For 9 crystals that contain phosphorus, the mean nearest-neighbour distance and maximum zone-centre phonon frequency without LO shift were calculated with revPBE, using SIESTA. The results are collected in the table that follows.

```
crystal,structure,mean nearest-neighbour distance (Å),"max. phonon at Γ, no LO shift (cm⁻¹)"
BP,zinc blende,1.986,813.86
GaBP2,P-4m2,2.142,662.04
AlP,zinc blende,2.397,432.09
MgSnP2,P3m1,2.538,377.18
InAgPCl,P3m1,2.536,312.57
InP,wurtzite,2.609,308.50
InP,zinc blende,2.608,284.03
K3P,P6_3/mmc,3.356,166.55
LaP,rock salt,3.048,161.72
```

Of all the entries, K3P shows the largest mean nearest-neighbour distance and BP the smallest: 3.356 Å against 1.986 Å. A higher maximum zone-centre phonon frequency without LO shift usually goes along with a smaller mean nearest-neighbour distance, although the pattern is not strict. One departure from the rule concerns MgSnP2 and InAgPCl. Although MgSnP2 has the higher maximum zone-centre phonon frequency without LO shift (377.18 cm⁻¹, compared with 312.57 cm⁻¹), its mean nearest-neighbour distance of 2.538 Å is larger than the 2.536 Å of InAgPCl.